Using MACE with MACE-MPA-0, the density and volume per atom were calculated for 13 crystals that contain lanthanum. The table below shows what came out. Unlike the other columns, the mean atomic mass needs no calculation of this kind. We can work it out from the formula alone.

| crystal | structure | mean atomic mass (u) | density (g/cm³) | volume per atom (Å³) |
|---|---|---|---|---|
| LaScO3 | cubic perovskite | 46 | 5.700 | 13.5 |
| LaPd2Ge2 | I4/mmm | 99 | 8.367 | 19.7 |
| La4Y2O9 | C2/m | 58 | 6.181 | 15.7 |
| La3Ta2N3O4 | I-4m2 | 74 | 8.602 | 14.2 |
| BaLa2Cl8 | C2/m | 64 | 3.796 | 27.8 |
| La4MnFe3Si4 | P-4m2 | 74 | 6.219 | 19.8 |
| LaTi2BiO6 | Pmm2 | 54 | 6.167 | 14.5 |
| KLaHfSnO6 | F-43m | 57 | 6.879 | 13.8 |
| La5Sn3I | P6_3/mcm | 131 | 6.577 | 33.0 |
| LaGdV2O6 | P4/mmm | 49 | 6.724 | 12.2 |
| LaAl3O6 | P3m1 | 32 | 4.334 | 12.1 |
| La2MgZrO6 | P2_1/c | 49 | 5.961 | 13.6 |
| La11In9Ni4 | Cmmm | 117 | 7.088 | 27.3 |

As a rule, crystals with a larger volume per atom also have a higher mean atomic mass, though the rule does not hold in every case. One exception is given by BaLa2Cl8 and LaPd2Ge2, with values of volume per atom of 27.8 Å³ and 19.7 Å³ and values of mean atomic mass of 64 u and 99 u. Here the crystal with the larger volume per atom, BaLa2Cl8, has the lower mean atomic mass. The 8 crystals that contain oxygen have a mean volume per atom of 13.7 Å³, while the rest have a mean of 25.5 Å³. We should add that whether every one of these crystals can be made is not something these calculations reveal. Some of them are only on paper.